# Crystals of three elements: calculated density, volume per atom, elastic constant C12 and elastic constant C44

We collect here the density, volume per atom, elastic constant C12 and elastic constant C44 of 8 crystals of three elements. Each value was computed with PET-OMat-S using UPET.

| crystal | density (g/cm³) | volume per atom (Å³) | C12 (GPa) | C44 (GPa) |
|---|---|---|---|---|
| CoIr2Ru3 (P-3m1) | 15.137 | 13.7 | 165.93 | 156 |
| TiTaCo6 (P-6m2) | 10.282 | 11.8 | 164.82 | 78 |
| TaAgO3 (cubic perovskite) | 8.757 | 12.8 | 103.30 | 55 |
| GaBi3Br3 (Pm-3m) | 6.658 | 33.4 | 19.34 | 1 |
| SrAg2Se2 (P-3m1) | 6.051 | 25.3 | 37.53 | 8 |
| Al4Ni3Cu (P4/mmm) | 5.878 | 12.3 | 46.40 | 113 |
| Mg2Mn2N (P4/mmm) | 4.042 | 14.2 | 19.23 | 62 |
| LiYTe2 (R3m) | 3.874 | 37.6 | 19.97 | 2 |

CoIr2Ru3 shows the highest elastic constant C12 in the table, with 165.93 GPa. Mg2Mn2N lies at the other end, with 19.23 GPa. Where the density is higher, the elastic constant C12 is usually higher as well. The trend does not hold for GaBi3Br3 relative to Al4Ni3Cu. The density is higher for GaBi3Br3 (6.658 g/cm³) than for Al4Ni3Cu (5.878 g/cm³). The elastic constant C12 of GaBi3Br3 (19.34 GPa) is nonetheless lower than that of Al4Ni3Cu (46.40 GPa).